## A table of work function, density of states near the Fermi level and surface energy for films that contain silicon

I ran PBE calculations in GPAW for 9 films that contain silicon, and the table below gives the work function, density of states near the Fermi level and surface energy that came out of them.

```
crystal         crystal structure    film  work function (eV)  DOS within 0.2 eV of the Fermi level (states/eV per atom)  surface energy (J/m²)
CoNiSi2(010)               Pmc2_1  11.7 Å               4.182                                                      0.512                  2.934
MnCoSi(100)                  Pnma  11.4 Å               4.074                                                      0.608                  2.185
VSi2(0001)                 P6_222  12.7 Å               4.150                                                      0.847                  2.127
W3Si4Ge2(100)                Fmm2   9.2 Å               4.395                                                      0.561                  2.009
TiTaSi3Ge(100)                 C2   8.5 Å               4.236                                                      0.533                  1.809
Ta3SiGe5(001)                  C2   6.8 Å               4.326                                                      0.681                  1.728
NiPdSi2(010)               Pmc2_1   5.9 Å               4.258                                                      0.571                  1.668
Ti2Si3Ge(100)                  C2   4.2 Å               4.232                                                      0.648                  1.447
Nb2SiN3(10-10)              P-3m1   9.9 Å               3.918                                                      0.469                  1.060
```

The density of states near the Fermi level ranges from 0.469 states/eV per atom for Nb2SiN3(10-10) up to 0.847 states/eV per atom for VSi2(0001). The density of states near the Fermi level and the work function do not seem to be connected in any obvious way here.